# Calculated densities of states near the Fermi level of crystals of space group Fm-3m

This table contains 6 crystals of space group Fm-3m. Their densities of states near the Fermi level were not taken from experiment but calculated with PBEsol in GPAW 26.7.0 with local orbitals. The crystal structures used here had been relaxed beforehand with PBE. Unlike the other columns, the mean atomic mass is determined by the composition alone and does not come from the calculations.

```
crystal,mean atomic mass (u),DOS within 0.2 eV of the Fermi level (states/eV per atom)
CoGe2TeO6,42.8,0.65
Cd2CoTeO6,50.7,0.60
AlCu3,54.4,0.27
CoCu3,62.4,1.46
CoPb2TeO6,69.7,0.72
Cu3Pt,96.4,0.32
```

The highest density of states near the Fermi level in the table is found for CoCu3 (1.46 states/eV per atom), the lowest for AlCu3 (0.27 states/eV per atom). From these values, no systematic dependence of the mean atomic mass on the density of states near the Fermi level can be identified.